### Calculated band gap, density and mean nearest-neighbour distance of crystals that contain barium

A table of 6 crystals that contain barium is given below, with the band gap, density and mean nearest-neighbour distance of each. These quantities were computed with PBE, and VASP 6.6.1 was used for the calculations.

| crystal | structure | band gap (eV) | density (g/cm³) | mean nearest-neighbour distance (Å) |
|---|---|---|---|---|
| Ba4SrO5 | I4/mmm | 2.15 | 5.584 | 2.684 |
| Ba2TaSbO6 | Fm-3m | 1.85 | 7.091 | 2.239 |
| Ba2Ti4SnPbO12 | Amm2 | 1.68 | 5.661 | 2.010 |
| Ba2Bi | I4/mmm | 0.00 | 5.763 | 3.643 |
| BaBiO3 | cubic perovskite | 0.00 | 7.576 | 2.394 |
| BaVBi2 | I4/mmm | 0.00 | 7.718 | 3.126 |

The 3 crystals that contain bismuth have a mean band gap of 0.00 eV. For the others, a mean of 1.89 eV is found. In general, the density tends to be lower where the band gap is larger. This is a tendency, not a strict rule. The trend does not hold everywhere. Compared with Ba2Ti4SnPbO12, Ba2TaSbO6 has a larger band gap (1.85 eV against 1.68 eV), but its density is higher (7.091 g/cm³ against 5.661 g/cm³).